Calculated change in volume per atom and maximum gap near the Fermi level of point defects in crystals that contain phosphorus

Listed are 10 point defects in crystals that contain phosphorus and their change in volume per atom and maximum gap near the Fermi level. The calculations used PBE and were carried out in VASP 6.6.1.

| crystal | crystal structure | defect | change in volume (%) | max. gap near the Fermi level (eV) |
|---|---|---|---|---|
| Ga2AsP | Cm | 25% S | 2.51 | 0.402 |
| BaCd2P2 | P-3m1 | S-doped, cell of 30 atoms | 0.90 | 0.609 |
| Al5Sb2As2P | Cm | S-doped, cell of 30 atoms | -0.86 | 0.782 |
| Al2In3AsP4 | Cm | Cd-doped, cell of 30 atoms | -0.19 | 1.041 |
| GaAlP2 | R3m | 25% Si | -1.29 | 1.194 |
| Al3AsP2 | C222 | 25% Se | 1.64 | 1.231 |
| AlGa2P3 | P3m1 | Sn-doped, cell of 24 atoms | 2.63 | 1.270 |
| Ca2PI | R-3m | 25% Se | -4.60 | 1.323 |
| GaP | zinc blende | Mg-doped, cell of 32 atoms | 0.99 | 1.521 |
| B6P | R-3m | Si-doped, cell of 28 atoms | 4.16 | 1.919 |

At one end of the change in volume per atom column stands Si-doped B6P with 4.16 %. At the other end stands Ca2PI with 25% Se with -4.60 %. No clear trend links the maximum gaps near the Fermi level to the changes in volume per atom in these data.